## Calculated ionisation energy, electron affinity, mean nearest-neighbour distance and minimum direct gap for films that contain tin

For 6 films that contain tin, ionisation energy, electron affinity, mean nearest-neighbour distance and minimum direct gap were calculated with rev-vdW-DF2 using VASP and are tabulated below.

\begin{tabular}{lrrrrr}
\hline
crystal & film & ionisation energy (eV) & electron affinity (eV) & mean nearest-neighbour distance (Å) & minimum direct gap (eV) \\
\hline
MgSn2PbS4(110) & 12 Å, Mg at the surface & 4.44 & 3.4 & 2.6098 & 1.141 \\
Sn2SeS(001) & 12 Å, S at the surface & 4.51 & 3.8 & 2.6663 & 0.729 \\
PbSnS2(110) & 12 Å, Pb at the surface & 4.34 & 3.3 & 2.6817 & 1.046 \\
SnSe(001) & 12 Å, Se at the surface & 4.40 & 3.9 & 2.7728 & 0.511 \\
SnPb2Se3(110) & 13 Å, Sn at the surface & 5.13 & 4.4 & 2.8809 & 0.805 \\
GeSnTe2(11-20) & 8 Å, Sn at the surface & 4.24 & 4.1 & 2.9028 & 0.251 \\
\hline
\end{tabular}

The largest electron affinity belongs to SnPb2Se3(110), at 4.4 eV. The smallest electron affinity belongs to PbSnS2(110), at 3.3 eV. On the whole, the mean nearest-neighbour distance is larger where the electron affinity is larger. Compared with PbSnS2(110), MgSn2PbS4(110) has the larger electron affinity (3.4 eV against 3.3 eV), yet its mean nearest-neighbour distance of 2.6098 Å is smaller than the 2.6817 Å of PbSnS2(110).